Here we consider 17 crystals of three elements and report their effective electron mass, effective hole mass and band gap, which were calculated at the WC level with GPAW 26.7.0. Before these calculations, the crystal structures had been relaxed with r2SCAN. The column for mean atomic mass is derived from the chemical formula rather than from the calculations.

<table>
<tr><th>crystal</th><th>structure</th><th>electron mass (mₑ)</th><th>hole mass (mₑ)</th><th>mean atomic mass (u)</th><th>band gap (eV)</th></tr>
<tr><td>Si2N2O</td><td>Cmc2_1</td><td>0.467</td><td>2.32</td><td>20.04</td><td>5.09</td></tr>
<tr><td>TaSbO5</td><td>Pmc2_1</td><td>0.514</td><td>2.16</td><td>54.67</td><td>0.33</td></tr>
<tr><td>V2MoO8</td><td>Cmm2</td><td>0.953</td><td>1.97</td><td>29.62</td><td>0.75</td></tr>
<tr><td>Ta2ZnO6</td><td>P4_2/mnm</td><td>0.910</td><td>1.88</td><td>58.14</td><td>2.80</td></tr>
<tr><td>BiSeCl</td><td>Pnma</td><td>0.358</td><td>1.42</td><td>107.80</td><td>1.58</td></tr>
<tr><td>SiGeO4</td><td>P2_1/c</td><td>0.364</td><td>1.25</td><td>27.45</td><td>2.87</td></tr>
<tr><td>BiSeI</td><td>Pnma</td><td>0.299</td><td>1.09</td><td>138.28</td><td>1.44</td></tr>
<tr><td>HfGeO4</td><td>R-3m</td><td>0.379</td><td>0.96</td><td>52.52</td><td>1.58</td></tr>
<tr><td>CsRbH2</td><td>P4/mmm</td><td>0.481</td><td>0.71</td><td>55.10</td><td>2.03</td></tr>
<tr><td>Si5SnC6</td><td>R3</td><td>0.384</td><td>0.65</td><td>27.60</td><td>2.27</td></tr>
<tr><td>Ga3InN4</td><td>P3m1</td><td>0.108</td><td>0.38</td><td>47.50</td><td>0.67</td></tr>
<tr><td>B2PN</td><td>Pmn2_1</td><td>0.648</td><td>0.37</td><td>16.65</td><td>0.36</td></tr>
<tr><td>Sr2ZnAs2</td><td>I4/mmm</td><td>0.167</td><td>0.36</td><td>78.09</td><td>0.34</td></tr>
<tr><td>Zn3Te2Se</td><td>Imm2</td><td>0.080</td><td>0.19</td><td>88.39</td><td>0.96</td></tr>
<tr><td>GaInP2</td><td>P-4m2</td><td>0.073</td><td>0.16</td><td>61.62</td><td>0.89</td></tr>
<tr><td>Ga3As2P</td><td>Imm2</td><td>0.052</td><td>0.13</td><td>65.00</td><td>0.83</td></tr>
<tr><td>Cd4Te3Se</td><td>Pmm2</td><td>0.044</td><td>0.12</td><td>113.93</td><td>0.41</td></tr>
</table>

Among these crystals, V2MoO8 has the largest effective electron mass, at 0.953 mₑ, while Cd4Te3Se has the smallest, at 0.044 mₑ. Crystals with a larger effective hole mass tend to have a larger effective electron mass as well.

An example of an exception is provided by BiSeCl and B2PN. The effective hole mass is larger for BiSeCl (1.42 mₑ) than for B2PN (0.37 mₑ), but the effective electron mass is smaller for BiSeCl, at 0.358 mₑ against 0.648 mₑ. The mean effective electron mass is 0.078 mₑ among the 3 crystals that contain gallium and 0.432 mₑ among the remaining ones.